The workflow computed density, formation energy and mean nearest-neighbour distance for 13 crystals of two elements. It used SG4 as the method and VASP 6.6.1 as the program. The results are collected in the following table. Unlike the other values, the mean atomic mass requires no calculation. The formula determines it.

```
crystal  structure  density (g/cm³)  mean atomic mass (u)  formation energy (eV/atom)  mean nearest-neighbour distance (Å)
AlAs          Cmcm              4.7                  51.0                     -0.2223                                 2.61
AlPd     CsCl type              7.9                  66.7                     -0.8864                                 2.64
CuAg7        Fm-3m             10.6                 102.3                      0.0430                                 2.83
CuPt7        Fm-3m             20.4                 178.6                     -0.0756                                 2.74
Al7Ru         Cmmm              4.0                  36.2                     -0.1693                                 2.73
Al5Pd       I4/mcm              4.0                  40.2                     -0.3052                                 2.60
BaSi2    CdI2 type              4.4                  64.5                     -0.4538                                 2.68
Al7Ag         Cmmm              3.8                  37.1                     -0.0033                                 2.80
GaP      rock salt              5.1                  50.3                     -0.0821                                 2.53
OsRe7        P-6m2             21.4                 186.7                     -0.0305                                 2.72
CuPd     CsCl type             10.9                  85.0                     -0.1088                                 2.57
Al7Cu         Cmmm              3.4                  31.6                     -0.0174                                 2.75
Os7Re        P-6m2             22.6                 189.7                     -0.0491                                 2.67
```

As a rule, the mean nearest-neighbour distance is larger in crystals whose formation energy is higher. Compare GaP with BaSi2. The formation energy is -0.0821 eV/atom for GaP and -0.4538 eV/atom for BaSi2, so it is higher for GaP. The mean nearest-neighbour distance is 2.53 Å for GaP and 2.68 Å for BaSi2, which is smaller for GaP. The largest mean nearest-neighbour distance in the table is that of CuAg7, 2.83 Å. The smallest is that of GaP, 2.53 Å.